### The volume per atom, isotopically pure lattice thermal conductivity at 300 K, density and effective electron mass of crystals that contain arsenic from calculation

The following table reports calculated values of the volume per atom, isotopically pure lattice thermal conductivity at 300 K, density and effective electron mass for 8 crystals that contain arsenic, obtained at the PBEsol level in GPAW 26.7.0.

```
crystal                volume per atom (Å³)  lattice thermal conductivity at 300 K, single isotopes (W/(m K))  density (g/cm³)  electron mass (mₑ)
Si2As2O (Cmc2_1)                     19.761                                                                13              3.7                0.37
CaMg2As2 (P-3m1)                     22.983                                                                 6              3.4                0.37
B2SbAs (R3m)                         15.671                                                               370              5.8                0.30
LiMgAs (half-Heusler)                19.508                                                                10              3.0                0.30
Al3InAs4 (P-43m)                     24.103                                                                24              4.3                0.14
NaMgAs (P4/nmm)                      22.748                                                                 2              3.0                0.11
Al2InAs3 (P3m1)                      24.570                                                                20              4.4                0.07
KNa2As (Heusler)                     24.598                                                                 1              2.7                0.07
```

With almost matching volumes per atom of 22.983 Å³ and 22.748 Å³, CaMg2As2 and NaMgAs nonetheless differ distinctly in effective electron mass (0.37 mₑ versus 0.11 mₑ). Taken together, the entries show the effective electron mass falling as the volume per atom grows in most cases, so that a larger volume per atom mostly goes with a smaller effective electron mass. One departure from the trend concerns Si2As2O and B2SbAs. Although the volume per atom of Si2As2O is larger, at 19.761 Å³ compared with 15.671 Å³, its effective electron mass is larger, 0.37 mₑ against 0.30 mₑ.